# Computed band gap, volume per atom and density for a set of crystals that contain barium

For 8 crystals that contain barium I computed the band gap, volume per atom and density with r2SCAN in VASP. The table gives the results.

```
crystal     structure  band gap (eV)  volume per atom (Å³)  density (g/cm³)
BaPt        NiAs type          0.000                30.437             9.07
BaPd2BiAs        P4mm          0.000                25.095             8.39
BaSrPb2O6        Pmma          0.477                15.397             7.93
Ba2TaSbO6      P4/mmm          0.000                15.083             7.41
BaSrHfNbO6      F-43m          0.000                13.806             7.12
BaGa4Sn          P3m1          0.000                24.300             6.09
BaSr2Nb3O9      P-3m1          0.000                13.375             6.09
BaSn2       CdI2 type          0.000                35.895             5.78
```

BaPt has the highest density in the table (9.07 g/cm³), and BaSn2 has the lowest density (5.78 g/cm³). Knowing the band gap of a crystal here says little about its density.